## Worked example: bulk modulus, minimum optical phonon frequency and mean nearest-neighbour distance of crystals of space group P-62m

Consider the following 10 crystals of space group P-62m. Their bulk modulus, minimum optical phonon frequency and mean nearest-neighbour distance were calculated using UPET at the PET-OMAD-S level, and the results are given in the table.

```
crystal	bulk modulus (GPa)	min. optical phonon at Γ (cm⁻¹)	mean nearest-neighbour distance (Å)
TaNb3V2N6	304.4	189.66	2.1433
ZrTa2N3	271.6	169.65	2.1409
Rh5Mo	299.8	163.55	2.6606
Re3Sb2S3	155.0	88.53	2.4667
TaMoSi	221.4	85.28	2.5467
CaAgGe	63.1	74.95	2.8078
Mg4PCl5	35.8	63.67	2.4916
Mg4PBr5	29.6	41.28	2.5685
Na2Nb3TeS6	68.3	19.28	2.5225
Mg4PI5	23.6	-92.00	2.6726
```

Of all the crystals listed, TaNb3V2N6 has the highest bulk modulus (304.4 GPa) and Mg4PI5 the lowest (23.6 GPa). As a general tendency, where the minimum optical phonon frequency is higher, the bulk modulus is higher too. This does not hold for every pair. Although the minimum optical phonon frequency of Mg4PCl5 (63.67 cm⁻¹) is higher than that of Na2Nb3TeS6 (19.28 cm⁻¹), the bulk modulus of Mg4PCl5 is lower: 35.8 GPa against 68.3 GPa. Consider the crystals that differ only in one element taken from the same group: Mg4PCl5 35.8 GPa, Mg4PBr5 29.6 GPa, Mg4PI5 23.6 GPa. The bulk modulus drops at each step down the group.

Negative entries in the table of phonon frequencies are to be read as imaginary frequencies, and their presence shows that the structure, as given, is not stable.